**Results for crystals of space group Cm that contain antimony: volume per atom and density**

Calculated with optB88-vdW in CP2K 2026.2, the volume per atom and density of 9 crystals of space group Cm that contain antimony are collected in the table below. The column for mean atomic mass is derived from the formula alone.

| crystal | volume per atom (Å³) | mean atomic mass (u) | density (g/cm³) |
|---|---|---|---|
| Ga5SbAsPN2 | 18.9 | 60 | 5.31 |
| Al6Sb3As2P | 26.3 | 59 | 3.73 |
| AlGa4Sb2As3 | 26.5 | 77 | 4.86 |
| Bi3SbSe4S2 | 28.7 | 113 | 6.52 |
| Sb3AsSeS2 | 29.7 | 83 | 4.66 |
| Al3GaIn2Sb5As | 31.3 | 89 | 4.71 |
| Al3GaIn2Sb6 | 32.5 | 93 | 4.73 |
| Ge2Sb2Te5 | 33.4 | 114 | 5.67 |
| Bi3Sb | 37.1 | 187 | 8.37 |

Of all entries, Bi3Sb has the largest volume per atom, at 37.1 Å³, and Ga5SbAsPN2 the smallest, at 18.9 Å³. As a rule, a higher mean atomic mass goes with a larger volume per atom in this table, though not in every case. Bi3SbSe4S2 and Al3GaIn2Sb5As go against this tendency. The mean atomic mass of Bi3SbSe4S2 is higher (113 u against 89 u), but its volume per atom is smaller (28.7 Å³ against 31.3 Å³). For Ga5SbAsPN2, mean atomic mass is 60 u and volume per atom is 18.9 Å³. For Al6Sb3As2P, mean atomic mass is nearly the same at 59 u, while volume per atom is clearly different at 26.3 Å³.